**Comparison of Debye temperature and longitudinal speed of sound across crystals of space group Pm that contain phosphorus**

For 14 crystals of space group Pm that contain phosphorus, the Debye temperature and longitudinal speed of sound were calculated with PBEsol, using the unnamed code, and the results are collected in the following table. No calculation is needed for the mean atomic mass, which is determined by the formula of each crystal.

```
crystal        mean atomic mass (u)  elastic Debye temperature (K)  longitudinal speed of sound (km/s)
GaIn3P4                          67                         316.84                                 5.0
Al3Ga2InP6                       43                         433.65                                 6.4
AlGaIn2P4                        56                         358.95                                 5.6
Ga3InAs2P2                       67                         338.22                                 5.1
Al2Ga4As3P3                      54                         393.49                                 5.7
GaInAsP                          73                         308.12                                 4.8
Al2GaIn2B3P8                     40                         495.06                                 6.8
Al2In2As3P                       67                         311.59                                 5.0
Ga6SbAs2P3                       65                         355.84                                 5.2
Al4Ga2Sb3AsP2                    62                         331.71                                 5.2
Al3GaP4                          34                         490.94                                 7.3
AlGa5As3P2N                      56                         380.23                                 5.5
Li6AsPO8                         17                         574.24                                 6.6
Ga7BP8                           47                         466.68                                 6.4
```

On the whole, a higher Debye temperature is accompanied by a higher longitudinal speed of sound, though some exceptions occur. The trend does not hold for Li6AsPO8 and Al3GaP4: although Li6AsPO8 has the higher Debye temperature of the two (574.24 K against 490.94 K), its longitudinal speed of sound of 6.6 km/s is lower than the 7.3 km/s of Al3GaP4. The highest Debye temperature in the table is found for Li6AsPO8, at 574.24 K, and the lowest Debye temperature for GaInAsP, at 308.12 K.

These calculations say nothing about whether each crystal can be made. Some of the crystals considered exist only on paper.